**Band gap and electron affinity for a set of films with (001) faces**

Calculated band gap and electron affinity are given for 9 films with (001) faces. The calculations used PBEsol and were run in CP2K. Structures were taken from a prior relaxation with r2SCAN.

| crystal | crystal structure | film | band gap (eV) | electron affinity (eV) |
|---|---|---|---|---|
| Hf2N2O(001) | C2/c | 4.8 Å | 0.5 | 2.0 |
| RuS2(001) | Pa-3 | 8.4 Å | 0.8 | 4.3 |
| SiGe2(001) | C2/c | 9.7 Å, H-capped | 0.9 | 3.2 |
| Si3Ge2(001) | C2/m | 10.7 Å, H-capped | 1.2 | 3.7 |
| LuAgSe2(001) | P2_12_12_1 | 13.4 Å | 1.3 | 4.5 |
| Li4PH(001) | I4_1/a | 6.0 Å | 1.5 | 1.9 |
| BaO2(001) | I4/mmm | 13.5 Å | 2.2 | 2.2 |
| NbAlO4(001) | C2/m | 18.5 Å | 3.2 | 3.8 |
| HfO2(001) | P4_2/mnm | 9.6 Å | 4.0 | 2.0 |

At the upper end of the band gap range is HfO2(001) with 4.0 eV. At the lower end is Hf2N2O(001) with 0.5 eV. No clear dependence of the electron affinity on the band gap can be read from the table. Averaged over the 4 crystals that contain oxygen, the band gap is 2.5 eV, against 1.1 eV for the remaining crystals.